The table below lists the mean nearest-neighbour distance, Poisson's ratio and shear modulus of 12 crystals with the cubic Laves structure. All values were calculated with PBEsol in GPAW.

```
crystal	mean nearest-neighbour distance (Å)	Poisson's ratio	shear modulus (GPa)
Au2Bi	2.98	0.3926	28.38
ZrMo2	2.81	0.3630	60.85
BaPt2	2.96	0.3253	48.30
CaPd2	2.85	0.3213	44.73
YNi2	2.64	0.3204	54.89
LaPt2	2.90	0.3103	70.87
HfNi2	2.56	0.2977	93.04
ZrZn2	2.72	0.2856	59.44
HfZn2	2.71	0.2818	64.17
TiZn2	2.63	0.2510	73.34
BaAl2	3.15	0.2125	33.19
CaAl2	2.97	0.1981	44.82
```

Looking down the table, one sees that the shear modulus mostly runs opposite to the mean nearest-neighbour distance: crystals with a larger mean nearest-neighbour distance usually have a lower shear modulus. The trend does not hold for LaPt2 and YNi2. Although LaPt2 has the larger mean nearest-neighbour distance of the two (2.90 Å against 2.64 Å), its shear modulus is higher than that of YNi2 (70.87 GPa against 54.89 GPa). The tendency is broken again by BaPt2 and CaPd2. For BaPt2 we find a larger mean nearest-neighbour distance than for CaPd2, namely 2.96 Å against 2.85 Å, and yet a shear modulus of 48.30 GPa, which is higher than the 44.73 GPa found for CaPd2. Among the crystals in the table, HfNi2 has the highest shear modulus (93.04 GPa) and Au2Bi has the lowest shear modulus (28.38 GPa). Consider TiZn2 73.34 GPa, ZrZn2 59.44 GPa, HfZn2 64.17 GPa. Here one element is exchanged for the one below it in the same group, but the shear modulus does not follow a single direction.